Calculated change in volume per atom and distance to the site's neighbours of phosphorus-doped crystals

For each of 16 phosphorus-doped crystals, the change in volume per atom and distance to the site's neighbours were calculated using PET-OMat-S+D3(BJ) as implemented in UPET 0.3.1, and the results are collected in the following table.

| crystal | crystal structure | defect | change in volume (%) | mean distance to neighbours (Å) |
|---|---|---|---|---|
| BaO | NiAs type | P-doped, cell of 48 atoms | 2.58 | 3.012 |
| InSe | P6_3/mmc | P-doped, cell of 32 atoms | −0.68 | 2.524 |
| ScGa2InO6 | P-3m1 | P-doped, cell of 30 atoms | 5.98 | 2.502 |
| MgTe | R3m | P-doped, cell of 24 atoms | −2.34 | 2.453 |
| Ge | P6_3/mmc | P-doped, cell of 32 atoms | −0.45 | 2.446 |
| WMoS4 | Cm | P-doped, cell of 36 atoms | −0.32 | 2.445 |
| ZrO2 | P4_2/nmc | P-doped, cell of 24 atoms | 8.06 | 2.386 |
| GaIn3Se3S | P3m1 | P-doped, −1.5% biaxial strain in the (0001) plane, cell of 32 atoms | −1.11 | 2.359 |
| Mg3Zn2O5 | R-3m | P-doped, cell of 40 atoms | 4.94 | 2.326 |
| Mg3ZnO4 | P4/mmm | P-doped, +1.6% biaxial strain in the (001) plane, cell of 32 atoms | 2.37 | 2.309 |
| Al2GaInO6 | Cm | P-doped, cell of 30 atoms | 6.61 | 2.308 |
| ZnHgSeS | P3m1 | P-doped, cell of 36 atoms | −0.46 | 2.304 |
| SiSe2 | Ibam | P-doped, cell of 36 atoms | −1.22 | 2.214 |
| GeO2 | P4_2/mnm | P-doped, cell of 24 atoms | 7.97 | 2.198 |
| AlN | zinc blende | P-doped, cell of 54 atoms | 2.80 | 2.168 |
| InAg2BSe4 | I-4 | P-doped, cell of 32 atoms | −1.27 | 1.925 |

We find no consistent trend linking the distance to the site's neighbours to the change in volume per atom among the entries listed. The values of distance to the site's neighbours span the interval between 1.925 Å, for P-doped InAg2BSe4, and 3.012 Å, for P-doped BaO.